**Electron affinity and ionisation energy of films with (100) faces**

This section reports calculated electron affinity and ionisation energy for 10 films with (100) faces. All values come from PBE calculations carried out in CP2K 2026.2. The crystal structures were relaxed beforehand with r2SCAN, a different method from the one used for the values here.

```
crystal	crystal structure	film	electron affinity (eV)	ionisation energy (eV)
MgCdHg3S5(100)	Imm2	4.1 Å	4.14	5.752
Si5Ge(100)	Imm2	3.9 Å, H-capped	2.84	5.084
SnO2(100)	rutile	7.3 Å	6.49	8.099
KMgBi(100)	P4/nmm	12.2 Å	3.14	3.534
ZrTiO4(100)	Pmma	9.7 Å	4.29	6.514
Hg3Te2Se(100)	I-4m2	4.5 Å	3.96	5.013
Al2O3(100)	C2/m	17.4 Å	2.45	6.988
YSc2In3N6(100)	C2/m	20.9 Å	2.94	4.334
AlGa2As3(100)	Imm2	6.0 Å	4.81	5.138
HfO2(100)	C2/m	6.3 Å	2.47	5.593
```

In terms of ionisation energy, SnO2(100) (8.099 eV) and KMgBi(100) (3.534 eV) mark the two ends of the range. The ionisation energy and the electron affinity do not appear to be related in any consistent way here. Si5Ge(100) and AlGa2As3(100) have almost the same ionisation energy (5.084 eV and 5.138 eV) but a clearly different electron affinity (2.84 eV and 4.81 eV).